# Density and mean nearest-neighbour distance for a set of crystals of space group Pmm2 that contain silicon

For this part of the work we calculated the density and mean nearest-neighbour distance of 9 crystals of space group Pmm2 that contain silicon, using PBEsol as implemented in VASP, and the results are collected in the table below.

```
crystal	density (g/cm³)	mean nearest-neighbour distance (Å)
TiTaNb2Si4	7.145	2.60
ZrNbSiGe	6.936	2.65
Hf3Ti5Si8	6.701	2.60
Ti2TaVSi4	6.445	2.55
Ti3WSi4	6.303	2.61
ZrHfTi2Si4	6.182	2.60
Nb4Zn2Al6AgSi3	5.808	2.62
Si2Ge3SnPbC	5.738	2.23
BaLi4MgSi2	2.492	2.70
```

The mean nearest-neighbour distance and the density do not appear to be connected in any clear way for these crystals. The mean nearest-neighbour distance ranges from 2.23 Å for Si2Ge3SnPbC up to 2.70 Å for BaLi4MgSi2.